**Calculated surface energy and band gap of films with (10-10) faces**

The table lists the surface energy and band gap of 7 films with (10-10) faces, calculated with PW91 in SIESTA.

| crystal | crystal structure | film | surface energy (J/m²) | band gap (eV) |
|---|---|---|---|---|
| HfSi(10-10) | NiAs type | 15.9 Å | 1.386 | 0.00 |
| Rb2SnF6(10-10) | P-3m1 | 10.7 Å | 0.224 | 4.87 |
| KAgBr2(10-10) | P-3m1 | 7.3 Å | 0.129 | 2.52 |
| LiAg(10-10) | NiAs type | 10.2 Å | 0.771 | 0.00 |
| ZnO(10-10) | wurtzite | 11.2 Å | 1.070 | 1.11 |
| BaNaP(10-10) | P-62m | 20.4 Å | 0.660 | 0.80 |
| CuRhO2(10-10) | R-3m | 5.4 Å | 1.579 | 0.00 |

In most cases, the crystals with the larger band gap have the lower surface energy. Compare Rb2SnF6(10-10) with KAgBr2(10-10): band gap 4.87 eV against 2.52 eV, surface energy 0.224 J/m² against 0.129 J/m². The band gap of Rb2SnF6(10-10) is larger, and still its surface energy is higher.